For 13 crystals of space group Pm-3m, formation energy, mean nearest-neighbour distance and shear modulus were calculated with MACE-MPA-0 in MACE 0.3.16 and are given in the table.

| crystal | formation energy (eV/atom) | mean nearest-neighbour distance (Å) | shear modulus (GPa) |
|---|---|---|---|
| HfTi3N4 | −1.77 | 2.1687 | 149.3 |
| Li8SeS3 | −1.32 | 2.5070 | 29.9 |
| Zn3CdO4 | −1.28 | 2.2359 | 52.7 |
| Sr3ZnO | −1.14 | 2.8078 | 23.0 |
| Sc3AlN | −1.10 | 2.3866 | 79.8 |
| CeB6 | −0.53 | 1.8332 | 83.5 |
| GdNi3B | −0.38 | 2.1861 | 22.5 |
| Zn3PbSe4 | −0.34 | 2.8118 | 31.3 |
| Zn8AgAu7 | −0.19 | 2.7545 | 15.4 |
| Zn8Ag3Au5 | −0.16 | 2.7518 | 17.3 |
| Zn8Ag7Au | −0.07 | 2.7506 | 19.2 |
| TaMo3C4 | −0.03 | 2.2021 | 152.3 |
| B4P3N | 0.86 | 2.1229 | 109.6 |

On the whole, a larger mean nearest-neighbour distance went with a lower shear modulus in this table. Against this tendency, Zn3PbSe4 had a larger mean nearest-neighbour distance than Zn8Ag7Au (2.8118 Å and 2.7506 Å) but a higher shear modulus (31.3 GPa and 19.2 GPa). HfTi3N4 and GdNi3B had nearly the same mean nearest-neighbour distance (2.1687 Å and 2.1861 Å) but clearly different shear modulus: 149.3 GPa against 22.5 GPa.